Computed Fermi velocity and mean nearest-neighbour distance of crystals that contain ruthenium

Calculated with PBE in VASP, the Fermi velocity and mean nearest-neighbour distance of 9 crystals that contain ruthenium are collected in the table below.

| crystal | structure | mean Fermi velocity (×10⁵ m/s) | mean nearest-neighbour distance (Å) |
|---|---|---|---|
| Ir2Ru | CdI2 type | 6.278 | 2.697 |
| TaRu3 | Cu3Au type | 4.696 | 2.756 |
| ZrRu2W | P4/mmm | 3.374 | 2.727 |
| AgIrRu2 | Pmmm | 3.265 | 2.635 |
| NiRhRu2 | P3m1 | 3.217 | 2.588 |
| ZrRu2Mo | P4/mmm | 3.050 | 2.726 |
| Co2RhRu | C2/m | 2.982 | 2.575 |
| TiNiRuW | P4mm | 2.733 | 2.546 |
| Co3Ru | Cu3Au type | 2.713 | 2.528 |

The highest Fermi velocity in the table belongs to Ir2Ru (6.278 ×10⁵ m/s), the lowest to Co3Ru (2.713 ×10⁵ m/s). Where the mean nearest-neighbour distance is larger, the Fermi velocity tends to be higher too.

ZrRu2W and Ir2Ru go against this tendency. The mean nearest-neighbour distance of ZrRu2W is larger (2.727 Å against 2.697 Å), but its Fermi velocity is lower (3.374 ×10⁵ m/s against 6.278 ×10⁵ m/s). A further exception is ZrRu2Mo: its mean nearest-neighbour distance of 2.726 Å is larger than the 2.635 Å of AgIrRu2, yet its Fermi velocity, 3.050 ×10⁵ m/s, is lower than that of AgIrRu2 (3.265 ×10⁵ m/s).